### Shear modulus, minimum optical phonon frequency and longitudinal speed of sound across a set of crystals of space group I-4m2

The table below gives the shear modulus, minimum optical phonon frequency and longitudinal speed of sound of 11 crystals of space group I-4m2, calculated with LDA in SIESTA 5.4.2.

```
crystal     shear modulus (GPa)  min. optical phonon at Γ (cm⁻¹)  longitudinal speed of sound (km/s)
Cd3Te2Se                   14.4                               18                                3.45
AlIn2Sb2P                  28.4                               50                                4.32
In3As2P                    29.7                               51                                4.36
Mg5TeSe4                   16.1                               42                                4.55
MgScS2I                    10.7                               33                                4.67
Al2CuAsTe2                 30.0                               55                                4.67
Al2CuAsSe2                 31.6                               62                                5.17
AlGa2As3                   43.2                               73                                5.22
Al3As2P                    43.4                               91                                6.41
SiGeSn2O8                  78.2                               47                                7.24
YSc2InN4                  132.2                              142                                7.91
```

On the whole, shear modulus and longitudinal speed of sound move in the same direction here. Crystals with a higher shear modulus mostly show a higher longitudinal speed of sound. A counterexample is AlIn2Sb2P, which has a higher shear modulus than MgScS2I (28.4 GPa against 10.7 GPa) and still a longitudinal speed of sound that is lower (4.32 km/s against 4.67 km/s). The longitudinal speed of sound runs from 3.45 km/s for Cd3Te2Se up to 7.91 km/s for YSc2InN4. Averaged over the 3 crystals that contain tellurium, the longitudinal speed of sound is 4.22 km/s, compared with 5.66 km/s for the remaining ones.